Below are 10 crystals that contain tungsten. We calculated their Drude plasma energy and bulk modulus with r2SCAN, using the unnamed code.

```
crystal           Drude plasma energy (eV)  bulk modulus (GPa)
TaNbW2 (Cmm2)                         7.05              245.98
RuWGe2 (Heusler)                      6.16              220.64
TiTaW2 (Cmm2)                         5.79              218.83
CuRuW2 (I4/mmm)                       5.34              284.75
TiAlRuW (F-43m)                       5.26              208.19
AgPtW2 (Pmm2)                         4.70              261.19
WMoC (I-4m2)                          4.53              314.28
PdW2B2 (Immm)                         3.59              311.14
TaVRuW (F-43m)                        3.24              269.22
V2WCN2 (P3m1)                         1.84              357.93
```

V2WCN2 has the highest bulk modulus in the table, with 357.93 GPa. TiAlRuW has the lowest bulk modulus, with 208.19 GPa. As a rule, a higher bulk modulus comes with a lower Drude plasma energy. There may be exceptions. The trend is not strict. For TaNbW2 the bulk modulus is 245.98 GPa, for TiAlRuW it is 208.19 GPa. So TaNbW2 has the higher bulk modulus. But the Drude plasma energy of TaNbW2 (7.05 eV) is higher than that of TiAlRuW (5.26 eV).